### Calculated volume per atom, formation energy and density of crystals of 5 elements

For 12 crystals of 5 elements, we calculated the volume per atom, formation energy and density with PBEsol, using GPAW, and gathered the results in the table. Mean atomic masses need no calculations of this kind, since the formula fixes them.

| crystal | mean atomic mass (u) | volume per atom (Å³) | formation energy (eV/atom) | density (g/cm³) |
|---|---|---|---|---|
| NbWMo2Si2C2 (P3m1) | 69 | 12.644 | -0.19 | 9.01 |
| Sr4Sc2TaNbO12 (I4/mmm) | 45 | 13.161 | -3.18 | 5.72 |
| Ba4ZrTi2SnO12 (Pmm2) | 52 | 13.622 | -3.02 | 6.38 |
| CoNiPdRuSi8 (Cm) | 46 | 14.039 | -0.42 | 5.42 |
| Ti3CoPt2Si2Ge (Amm2) | 80 | 14.253 | -0.89 | 9.34 |
| TaNb2VAs2P2 (Pmm2) | 79 | 15.726 | -0.84 | 8.31 |
| YScTa2Ga4As4 (C222) | 90 | 17.227 | -0.45 | 8.63 |
| La2Al3Ga3Pd3Pt (P3m1) | 90 | 18.160 | -0.85 | 8.25 |
| La2Al3Ga3Pd2Pt2 (P-3m1) | 98 | 18.183 | -0.87 | 8.91 |
| Ge2SnPbSe2S2 (P1) | 87 | 23.671 | -0.36 | 6.08 |
| Al3GaTeSeS2 (P1) | 53 | 25.873 | -0.56 | 3.38 |
| ScNbSiGeTe8 (Cm) | 105 | 27.113 | -0.38 | 6.43 |

Crystals with a larger volume per atom tend to have a higher mean atomic mass as well, though not in every case. Al3GaTeSeS2 and YScTa2Ga4As4 go against this trend. Al3GaTeSeS2 has the larger volume per atom (25.873 Å³ against 17.227 Å³), yet its mean atomic mass is lower, at 53 u against 90 u. ScNbSiGeTe8 has the largest volume per atom in the table, at 27.113 Å³, and NbWMo2Si2C2 the smallest, at 12.644 Å³. Among the 3 crystals that contain germanium, the mean volume per atom is 21.679 Å³. The remaining crystals average 16.515 Å³.